Listed below are the density of states near the Fermi level and work function of 9 films that contain niobium. All values were calculated with PBEsol in SIESTA. The structures had been relaxed with PBE before these calculations.

<table>
<tr><th>crystal</th><th>crystal structure</th><th>film</th><th>DOS within 0.2 eV of the Fermi level (states/eV per atom)</th><th>work function (eV)</th></tr>
<tr><td>NbV(010)</td><td>Cmmm</td><td>18.6 Å</td><td>1.49</td><td>4.127</td></tr>
<tr><td>TaNbN2(10-10)</td><td>P-3m1</td><td>5.1 Å</td><td>0.63</td><td>4.023</td></tr>
<tr><td>Nb2WCN2(010)</td><td>Amm2</td><td>17.7 Å</td><td>0.28</td><td>3.493</td></tr>
<tr><td>NbPd3(100)</td><td>I4/mmm</td><td>7.9 Å</td><td>0.94</td><td>4.562</td></tr>
<tr><td>TaNbCN(100)</td><td>Imm2</td><td>6.0 Å</td><td>0.61</td><td>3.883</td></tr>
<tr><td>TiNb3N4(100)</td><td>Imm2</td><td>5.9 Å</td><td>0.62</td><td>3.609</td></tr>
<tr><td>HfTaNb2N4(11-20)</td><td>P3m1</td><td>6.0 Å</td><td>0.61</td><td>3.567</td></tr>
<tr><td>TiNbMo2(010)</td><td>Imm2</td><td>4.5 Å</td><td>1.38</td><td>4.071</td></tr>
<tr><td>NbPt2(010)</td><td>Immm</td><td>6.0 Å</td><td>1.17</td><td>4.265</td></tr>
</table>

The density of states near the Fermi level is highest for NbV(010) (1.49 states/eV per atom) and lowest for Nb2WCN2(010) (0.28 states/eV per atom). Where the density of states near the Fermi level is higher, the work function is mostly larger as well. One exception is NbV(010), whose density of states near the Fermi level (1.49 states/eV per atom) is higher than that of NbPd3(100) (0.94 states/eV per atom) while its work function (4.127 eV) is smaller than that of NbPd3(100) (4.562 eV). The mean density of states near the Fermi level is 0.55 states/eV per atom for the 5 crystals that contain nitrogen and 1.24 states/eV per atom for the others.